**Computed formation energy, elastic constant C13, elastic constant C12 and elastic constant C33 of crystals that contain boron**

For 19 crystals that contain boron, we calculated formation energy, elastic constant C13, elastic constant C12 and elastic constant C33 with PET-OMat-S as implemented in UPET 0.3.1, and the results are collected below.

| crystal | formation energy (eV/atom) | C13 (GPa) | C12 (GPa) | C33 (GPa) |
|---|---|---|---|---|
| Zr6Sn2B (P-62m) | -0.474 | 81.13 | 65.4 | 161.61 |
| Ir5B4 (P6_3/mmc) | -0.170 | 236.67 | 275.1 | 340.32 |
| AlBSbN (R3m) | -0.197 | 39.38 | 55.8 | 243.49 |
| NbGe2B (P3m1) | 0.313 | 37.95 | 82.2 | 196.06 |
| InBAs2 (P-4m2) | 0.188 | 56.73 | 44.1 | 118.05 |
| CaZrPt6B (P4mm) | -0.846 | 145.02 | 145.4 | 233.13 |
| FeCo2SnB (P4/mmm) | -0.082 | 78.07 | 80.6 | 356.52 |
| Al4BSb2As3 (R3m) | -0.046 | 35.91 | 38.1 | 136.72 |
| B3PN2 (I-4m2) | -0.535 | 155.07 | 69.0 | 529.68 |
| In4BSb5 (R3m) | 0.158 | 26.30 | 33.3 | 85.12 |
| LaGdB8C4 (I4/mmm) | 0.002 | 79.86 | 227.9 | 578.60 |
| TaGe2B (P3m1) | 0.347 | 36.46 | 97.2 | 211.99 |
| ScPb3B3 (R3m) | 0.614 | 19.20 | 53.0 | 97.23 |
| YCoAgB2 (I-4m2) | -0.076 | 104.24 | 133.0 | 266.02 |
| BSbP2 (R3m) | 0.206 | -5.19 | 23.6 | 37.22 |
| TiCrB (P-62m) | -0.447 | 134.86 | 129.9 | 303.89 |
| InBAsP (R3m) | 0.122 | 46.84 | 37.7 | 186.42 |
| B2PN (P-3m1) | 1.145 | 52.77 | 467.4 | 561.32 |
| VWB4 (P-6m2) | -0.469 | 168.94 | 110.4 | 593.20 |

At one end of the formation energy range we find B2PN with 1.145 eV/atom, and at the other end CaZrPt6B with -0.846 eV/atom. The elastic constant C13 and the formation energy tend to move in opposite directions: where the elastic constant C13 is higher, the formation energy is mostly lower. Look at B2PN and In4BSb5 to see that the rule is not strict: B2PN has a higher elastic constant C13 (52.77 GPa against 26.30 GPa), but a higher formation energy (1.145 eV/atom against 0.158 eV/atom).